This entry collects volume per atom and density of 9 crystals of the Cu3Au type. We calculated everything with LDA, using VASP. For the mean atomic mass, the formula is all we need, so it isn't a result of the calculations.

| crystal | volume per atom (Å³) | density (g/cm³) | mean atomic mass (u) |
|---|---|---|---|
| RbAg3 | 21.4 | 7.9 | 102 |
| CaMg3 | 25.1 | 1.9 | 28 |
| In3As | 23.1 | 7.6 | 105 |
| AgAu3 | 16.4 | 17.6 | 175 |
| LiY3 | 26.9 | 4.2 | 68 |
| ScAl3 | 16.4 | 3.2 | 31 |
| Cu3Sb | 13.8 | 9.4 | 78 |
| PdTc3 | 13.8 | 12.0 | 99 |
| Na3Sc | 28.9 | 1.6 | 28 |

There is a general tendency for a higher density to come with a smaller volume per atom. In3As and ScAl3 don't fit this. The density of In3As is higher (7.6 g/cm³ vs. 3.2 g/cm³), but its volume per atom of 23.1 Å³ is larger than the 16.4 Å³ of ScAl3. For In3As, the larger volume per atom is outweighed by heavier atoms: a mean atomic mass of 105 u, compared with 31 u for ScAl3. That is why In3As is the denser of the two.